**Crystals that contain tin, calculated density and volume per atom**

The table holds density and volume per atom for 10 crystals that contain tin. The values come from RPBE+D3 calculations run in VASP 6.6.1.

| crystal | structure | density (g/cm³) | volume per atom (Å³) |
|---|---|---|---|
| GeSnC14 | P-4m2 | 4.843 | 7.70 |
| SnO2 | P3_221 | 4.798 | 17.39 |
| MgSnP | P4/nmm | 4.271 | 22.55 |
| SrSnO3 | cubic perovskite | 6.005 | 14.07 |
| Si2GeSnO8 | P1 | 3.071 | 16.92 |
| SnO2 | P6_222 | 3.576 | 23.33 |
| LiSnP | P4/nmm | 3.917 | 22.13 |
| SnO2 | rutile | 6.629 | 12.58 |
| ZnSnN2 | P-6m2 | 5.847 | 15.06 |
| ZnCdSn2O6 | R3 | 6.670 | 12.73 |

The tendency is clear but not strict: a larger volume per atom usually means a lower density. MgSnP goes against this: its volume per atom is larger than that of Si2GeSnO8 (22.55 Å³ against 16.92 Å³), yet its density is higher (4.271 g/cm³ against 3.071 g/cm³). The mean atomic mass of MgSnP is 58 u, that of Si2GeSnO8 only 31 u. This outweighs the larger volume per atom of MgSnP, which is therefore the denser crystal. SrSnO3 has a larger volume per atom than GeSnC14 (14.07 Å³ against 7.70 Å³), yet a higher density (6.005 g/cm³ against 4.843 g/cm³). This pair is a further exception. Heavier atoms on average (51 u for SrSnO3, 22 u for GeSnC14) make SrSnO3 the denser of the two, even though each of its atoms takes up more room.